Lattice parameter c and lattice parameter b across crystals of space group Pnma

Here are 6 crystals of space group Pnma with their lattice parameter c and lattice parameter b. The values come from optB86b-vdW calculations run in VASP 6.6.1. The mean atomic mass column isn't a calculated result. It follows directly from the formula.

```
crystal  c (Å)  b (Å)  mean atomic mass (u)
IrGe     6.307   3.61                   132
ZrTe     6.967   3.76                   109
SnSe     4.428   4.19                    99
RhGe     6.453   3.34                    88
NiGe     5.809   3.48                    66
CoSi     5.987   2.92                    44
```

The largest lattice parameter b belongs to SnSe (4.19 Å), the smallest to CoSi (2.92 Å). On the whole, lattice parameter b goes up with mean atomic mass: where the mean atomic mass is higher, the lattice parameter b tends to be larger too. This does not hold for IrGe and SnSe, though: the mean atomic mass of IrGe is higher (132 u compared with 99 u), yet its lattice parameter b is smaller than that of SnSe (3.61 Å compared with 4.19 Å).